Maximum shift of a host atom, maximum gap near the Fermi level and outward shift of the neighbours of aluminium vacancies in crystals that contain nitrogen

We calculated the maximum shift of a host atom, maximum gap near the Fermi level and outward shift of the neighbours of 12 aluminium vacancies in crystals that contain nitrogen with r2SCAN. The runs were done in the unnamed code. The table shows the results.

```
crystal     crystal structure                                      defect  max. shift of a host atom (Å)  max. gap near the Fermi level (eV)  mean outward shift of neighbours (Å)
GaAlN2                   R-3m                Al vacancy, cell of 51 atoms                          0.147                                 3.3                                 0.146
ScAlN2                 Pna2_1                Al vacancy, cell of 31 atoms                          0.298                                 2.0                                 0.172
Ga3AlN4                  C2/m                Al vacancy, cell of 31 atoms                          0.184                                 2.4                                 0.172
AlN                  wurtzite                Al vacancy, cell of 47 atoms                          0.190                                 3.4                                 0.189
Al4GaInN6                  Cm  Al vacancy (site 3 of 4), cell of 23 atoms                          0.228                                 1.2                                 0.199
ZnAl6SiN8                  Pm  Al vacancy (site 1 of 4), cell of 31 atoms                          0.245                                 2.8                                 0.212
AlGa2N3                  Imm2                Al vacancy, cell of 29 atoms                          0.248                                 1.6                                 0.218
Al3Ga2InN6                 Pm  Al vacancy (site 2 of 3), cell of 23 atoms                          0.291                                 0.6                                 0.254
AlGa3P2N2                  Cm                Al vacancy, cell of 31 atoms                          0.550                                 0.3                                 0.258
ScAl2GaN4                  Pm  Al vacancy (site 2 of 2), cell of 31 atoms                          0.356                                 2.4                                 0.275
AlGaInN3                   Cm  Al vacancy (site 1 of 2), cell of 23 atoms                          0.378                                 0.2                                 0.291
AlGaIn2N4                  Pm                Al vacancy, cell of 31 atoms                          0.385                                 0.4                                 0.311
```

The maximum gap near the Fermi level is largest for the Al vacancy in AlN (3.4 eV) and smallest for the Al vacancy in AlGaInN3 (0.2 eV). The maximum gap near the Fermi level and the maximum shift of a host atom tend to move in opposite directions. A larger maximum gap near the Fermi level mostly goes with a smaller maximum shift of a host atom. The tendency does not hold for the Al vacancy in ScAl2GaN4 and the Al vacancy in Al4GaInN6. The maximum gap near the Fermi level of the Al vacancy in ScAl2GaN4 is larger (2.4 eV, against 1.2 eV for the Al vacancy in Al4GaInN6). Its maximum shift of a host atom is larger (0.356 Å, against 0.228 Å).